Calculated band gaps of crystals of space group P-3m1

For 12 crystals of space group P-3m1, the band gaps were calculated in FLEUR with revPBE, and the table collects the results. Structural relaxation had been done separately, with PBE. The mean atomic mass needed no calculation beyond the formula.

| crystal | band gap (eV) | mean atomic mass (u) |
|---|---|---|
| Al6Co3Ni2Ag | 0.000 | 47 |
| Ti2CrWN4 | 0.000 | 48 |
| MnCo2RuGe2 | 0.000 | 70 |
| Zr2HfS6 | 0.000 | 61 |
| GeSn2 | 0.000 | 103 |
| BaMg2Bi2 | 0.520 | 121 |
| Si2Ge | 0.614 | 43 |
| BaMg2Sb2 | 0.946 | 86 |
| BaMg2As2 | 1.170 | 67 |
| BaMg2P2 | 1.246 | 50 |
| CsAu3Se2 | 2.312 | 147 |
| La2O3 | 3.888 | 65 |

The band gap and the mean atomic mass did not appear to be related in any clear way here. The series BaMg2P2 1.246 eV, BaMg2As2 1.170 eV, BaMg2Sb2 0.946 eV, BaMg2Bi2 0.520 eV differed in one element only, taken down a group, and the band gap fell throughout.